We compute the density and mean nearest-neighbour distance of 13 crystals of space group P-3m1 with PBEsol, using GPAW, and collect the results in the table below. We derive the mean atomic mass from each formula, independently of the calculations.

<table>
<tr><th>crystal</th><th>density (g/cm³)</th><th>mean atomic mass (u)</th><th>mean nearest-neighbour distance (Å)</th></tr>
<tr><td>Pt2Ge3</td><td>11.491</td><td>121.61</td><td>2.5610</td></tr>
<tr><td>TaNb3Mo2</td><td>10.831</td><td>108.59</td><td>2.7530</td></tr>
<tr><td>Hf4Al2CN</td><td>10.361</td><td>99.24</td><td>2.4147</td></tr>
<tr><td>ZrHf2O6</td><td>9.361</td><td>60.47</td><td>2.1844</td></tr>
<tr><td>InAg</td><td>9.088</td><td>111.34</td><td>2.8702</td></tr>
<tr><td>ZrNb2N3</td><td>8.153</td><td>53.18</td><td>2.2043</td></tr>
<tr><td>BaSr2Hf3O9</td><td>7.778</td><td>66.14</td><td>2.2268</td></tr>
<tr><td>Cd5PbSe6</td><td>7.452</td><td>103.59</td><td>2.8252</td></tr>
<tr><td>MgPb2Se3</td><td>7.290</td><td>112.60</td><td>2.9047</td></tr>
<tr><td>Cs2HfF6</td><td>5.343</td><td>62.03</td><td>2.2499</td></tr>
<tr><td>Mg2ZnTeSe2</td><td>5.186</td><td>66.59</td><td>2.7414</td></tr>
<tr><td>Sr2CaO3</td><td>4.614</td><td>43.89</td><td>2.4943</td></tr>
<tr><td>SrMg2Sb2</td><td>4.270</td><td>75.95</td><td>2.9556</td></tr>
</table>

The mean atomic mass and the mean nearest-neighbour distance follow a common trend: where the mean atomic mass is higher, the mean nearest-neighbour distance is usually larger too. Pt2Ge3 and SrMg2Sb2 illustrate a departure: the mean atomic mass is 121.61 u for Pt2Ge3 and 75.95 u for SrMg2Sb2, but the mean nearest-neighbour distance of Pt2Ge3 (2.5610 Å) is smaller than that of SrMg2Sb2 (2.9556 Å).